Crystals of space group Cm that contain nitrogen: density and mean nearest-neighbour distance

All values below are calculated results, not measurements: density and mean nearest-neighbour distance of 11 crystals of space group Cm that contain nitrogen, obtained with PET-OMAD-S using UPET.

```
crystal       density (g/cm³)  mean nearest-neighbour distance (Å)
AlIn2BN4                  5.9                                1.793
GaIn2BN4                  6.4                                1.798
SiGeN2O                   3.8                                1.712
InB2AsN2                  4.1                                1.585
Ga2B4P3N3                 3.3                                1.647
InBN2                     6.3                                1.729
Ta5WN3                   16.2                                2.120
AlGa6InN8                 5.9                                1.944
HfNbN2                   11.3                                2.200
Sc2AlGaIn2N6              5.2                                1.986
Ga4AsN3                   5.9                                2.019
```

The highest density in the table belongs to Ta5WN3 (16.2 g/cm³), the lowest to Ga2B4P3N3 (3.3 g/cm³). Crystals with a higher density tend to have a larger mean nearest-neighbour distance as well, though not without exceptions. Compare InBN2 with Sc2AlGaIn2N6: density 6.3 g/cm³ against 5.2 g/cm³, so InBN2 has the higher density. Its mean nearest-neighbour distance, 1.729 Å, is still smaller than the 1.986 Å of Sc2AlGaIn2N6.